This memo covers 8 crystals of three elements. For each, longitudinal speed of sound, linear thermal expansion coefficient at 300 K and density were calculated with PET-OMAD-S, using UPET.

| crystal | longitudinal speed of sound (km/s) | linear thermal expansion at 300 K (×10⁻⁶/K) | density (g/cm³) |
|---|---|---|---|
| CsRb2I3 (P-3m1) | 2.2 | 43.5 | 4.425 |
| CdSnF6 (R-3) | 2.7 | 43.4 | 4.587 |
| KNaSe (half-Heusler) | 3.5 | 34.8 | 2.463 |
| NaAg3Cl4 (Pm-3m) | 3.6 | 23.5 | 4.949 |
| Mg3ZnSe4 (P-43m) | 4.3 | 5.4 | 3.744 |
| Mg2CdS3 (I-4m2) | 5.1 | 5.0 | 3.063 |
| Li2AlRh (F-43m) | 5.5 | 13.6 | 4.573 |
| Li2SiO3 (Cmc2_1) | 7.5 | 12.6 | 2.538 |

Crystals with a higher longitudinal speed of sound mostly have a smaller linear thermal expansion coefficient at 300 K. Li2AlRh and Mg3ZnSe4 go against this. Li2AlRh has the higher longitudinal speed of sound (5.5 km/s against 4.3 km/s), yet its linear thermal expansion coefficient at 300 K is larger: 13.6 ×10⁻⁶/K against 5.4 ×10⁻⁶/K. The linear thermal expansion coefficient at 300 K ranges from 5.0 ×10⁻⁶/K for Mg2CdS3 to 43.5 ×10⁻⁶/K for CsRb2I3.